**Computed band gaps for crystals that contain fluorine**

For 15 crystals that contain fluorine, the band gaps were calculated with WC using FLEUR, and the results are given in the following table. These calculations were based on structures that had earlier been relaxed with PBE. No calculation was needed for the mean atomic mass, which was derived from the formula of each crystal.

| crystal | structure | mean atomic mass (u) | band gap (eV) |
|---|---|---|---|
| NiAgF4 | Cmmm | 40 | 0.00 |
| NiCuF4 | Cmmm | 33 | 0.00 |
| Li2F | CdI2 type | 11 | 0.00 |
| TaO2F | P4_2/mmc | 58 | 2.05 |
| MnF2 | rutile | 31 | 2.13 |
| Zn3CdF8 | Pm-3m | 38 | 2.90 |
| CsTlPb2F6 | R3 | 87 | 3.44 |
| CsInPb2F6 | R3 | 78 | 3.56 |
| CaCdF4 | P4/mmm | 38 | 3.95 |
| PbF2 | fluorite | 82 | 4.33 |
| GaF3 | R-3c | 32 | 4.56 |
| Cs2NaYF6 | Fm-3m | 49 | 6.81 |
| YF3 | Pnma | 36 | 7.51 |
| Li2HfF6 | P-31m | 34 | 7.55 |
| AlF3 | R-3c | 21 | 7.57 |

Knowing the band gap of a crystal in this table gave little indication of its mean atomic mass.